The table lists the formation energy, mean nearest-neighbour distance and density of 13 crystals that contain germanium, which we calculate with PBE in VASP. Unlike the other columns, the mean atomic mass depends only on the formula.

| crystal | structure | mean atomic mass (u) | formation energy (eV/atom) | mean nearest-neighbour distance (Å) | density (g/cm³) |
|---|---|---|---|---|---|
| W2SiGeO8 | Imm2 | 49.70 | -1.83 | 1.8699 | 8.04 |
| GeTe2O6 | P2_1/c | 47.09 | -1.24 | 1.9115 | 4.94 |
| Mg14SiGeN12 | I222 | 21.75 | -0.71 | 2.0052 | 3.06 |
| ZrTiGe2 | P-6m2 | 71.09 | -0.61 | 2.6513 | 6.18 |
| Ti4Si3Ge | C2/m | 43.54 | -0.51 | 2.6140 | 4.81 |
| ZrHfCo4Ge4 | Cmmm | 79.60 | -0.45 | 2.4376 | 9.00 |
| NiPtSiGe | P2_1 | 88.62 | -0.31 | 2.4247 | 10.21 |
| SrCaAl7Ge | P4mm | 38.92 | -0.23 | 2.7659 | 2.98 |
| Ge5Se3S2 | R-3m | 66.42 | -0.20 | 2.7785 | 5.10 |
| MgAu4Ge | P-6m2 | 147.47 | -0.19 | 2.7396 | 13.48 |
| GeBiSbSe4 | I-4m2 | 102.75 | -0.19 | 2.8640 | 6.23 |
| Ru2Ge3 | P-3m1 | 84.01 | -0.09 | 2.5553 | 8.67 |
| Cu6GeSn | Pmm2 | 71.58 | 0.01 | 2.6230 | 8.61 |

Where the mean nearest-neighbour distance is larger, the formation energy is usually higher too. SrCaAl7Ge and Ru2Ge3 run against this tendency: SrCaAl7Ge has the larger mean nearest-neighbour distance of the two (2.7659 Å against 2.5553 Å), yet its formation energy, -0.23 eV/atom, is lower than that of Ru2Ge3, -0.09 eV/atom. Of all entries, GeBiSbSe4 has the largest mean nearest-neighbour distance, at 2.8640 Å, and W2SiGeO8 has the smallest, at 1.8699 Å.